Table of median optical transition energy, extinction coefficient at 193 nm and refractive index at 589 nm for crystals that contain lanthanum

Each row gives one of 7 crystals that contain lanthanum. The columns hold the median optical transition energy, extinction coefficient at 193 nm and refractive index at 589 nm, as calculated with PBEsol (shifted to the HSE06 gap) in VASP.

| crystal | structure | median optical transition energy (eV) | extinction coefficient at 193 nm | refractive index at 589 nm |
|---|---|---|---|---|
| LaLuO3 | Pnma | 10.75 | 0.001 | 2.053 |
| LaLu4Y3O12 | Pm | 10.51 | 0.002 | 2.048 |
| LaLu2YO6 | Pmn2_1 | 10.49 | 0.012 | 2.057 |
| LaLuAl2O6 | P-3m1 | 11.65 | 0.219 | 1.940 |
| LaScAl2O6 | P-3m1 | 10.63 | 0.515 | 1.991 |
| LaGaO3 | cubic perovskite | 9.56 | 0.819 | 2.196 |
| LaAl2BiO6 | P-3m1 | 9.16 | 0.981 | 2.143 |

The highest refractive index at 589 nm here is 2.196, for LaGaO3. The lowest is 1.940, for LaLuAl2O6. Sorting by median optical transition energy roughly sorts by refractive index at 589 nm in the opposite direction. The match is not exact. LaLuO3 has a higher median optical transition energy than LaLu4Y3O12, at 10.75 eV against 10.51 eV. Yet its refractive index at 589 nm is higher, at 2.053 against 2.048. Split the table into the 4 crystals that contain lutetium and the rest. The mean refractive index at 589 nm is 2.024 for the first group and 2.110 for the second.